Below are 10 crystals that contain sulfur with their density and volume per atom, each calculated with PET-OMat-S using UPET 0.3.1.

```json
[
  {"crystal": "Fe4Te7S", "structure": "R3", "density (g/cm³)": 8.033, "volume per atom (Å³)": 19.79},
  {"crystal": "Pb2SeS", "structure": "C2/m", "density (g/cm³)": 7.647, "volume per atom (Å³)": 28.53},
  {"crystal": "Co2CS", "structure": "Pmn2_1", "density (g/cm³)": 6.053, "volume per atom (Å³)": 11.11},
  {"crystal": "Sn3PbSeS3", "structure": "P4/mmm", "density (g/cm³)": 5.834, "volume per atom (Å³)": 26.27},
  {"crystal": "W2SO9", "structure": "Cmmm", "density (g/cm³)": 5.512, "volume per atom (Å³)": 13.65},
  {"crystal": "Zn4CdTe2Se2S", "structure": "Cm", "density (g/cm³)": 5.159, "volume per atom (Å³)": 26.37},
  {"crystal": "TiSn3Se4S4", "structure": "C2/m", "density (g/cm³)": 4.661, "volume per atom (Å³)": 25.18},
  {"crystal": "Ga4Si2SeS", "structure": "I-4", "density (g/cm³)": 4.003, "volume per atom (Å³)": 23.13},
  {"crystal": "MgCu2SiS4", "structure": "I-42m", "density (g/cm³)": 3.374, "volume per atom (Å³)": 18.93},
  {"crystal": "NaLi5S6", "structure": "Amm2", "density (g/cm³)": 1.933, "volume per atom (Å³)": 17.90}
]
```

In these crystals, the volume per atom does not follow the density in any clear way. A crystal's density is the ratio of its mean atomic mass to its volume per atom. For masses in u and volumes in Å³, the factor 1.6605 converts this ratio to g/cm³.